In the following table, 9 crystals of space group Amm2 are compared by their Young's modulus and Poisson's ratio, as calculated with PBEsol in VASP.

```
crystal     Young's modulus (GPa)  Poisson's ratio
AlGaIn2Sb4                  59.15             0.29
K2PtIBr3                    16.11             0.27
SrCa3Zn2N4                 111.18             0.28
CsRbAg4I6                   14.81             0.30
HfGeO4                      31.78             0.23
Zn3CdO4                     74.33             0.40
AlB3Sb4                    130.32             0.24
Zn4TeSe3                    71.22             0.30
BaZr2PbO6                  184.12             0.28
```

At 184.12 GPa, BaZr2PbO6 has the highest Young's modulus in the table, and CsRbAg4I6, at 14.81 GPa, has the lowest. The Poisson's ratio and the Young's modulus of these crystals show no evident connection.